The following table holds the mean nearest-neighbour distance and band gap of 14 single layers. All values come from calculations with PBEsol in Quantum ESPRESSO 7.5.

| crystal | mean nearest-neighbour distance (Å) | band gap (eV) |
|---|---|---|
| CaCdCl4 | 2.651 | 4.108 |
| LiIO4 | 1.827 | 2.568 |
| Hf2BrN2Cl | 2.339 | 2.208 |
| WMo2S6 | 2.393 | 1.750 |
| CdGeBr6 | 2.527 | 1.570 |
| WMo3Se8 | 2.515 | 1.543 |
| WMoSO3 | 2.079 | 1.198 |
| ZrS3 | 2.336 | 0.993 |
| GeSn2Se3S3 | 2.513 | 0.610 |
| In2IBr | 3.012 | 0.421 |
| VWSe2S2 | 2.389 | 0.000 |
| FeRuTeC | 2.166 | 0.000 |
| Ti3SnSe8 | 2.562 | 0.000 |
| FeCl2 | 2.422 | 0.000 |

Comparing the mean nearest-neighbour distance with the band gap, we see no consistent pattern. Close values of the mean nearest-neighbour distance (2.393 Å for WMo2S6, 2.422 Å for FeCl2) do not bring close values of the band gap, which are 1.750 eV and 0.000 eV.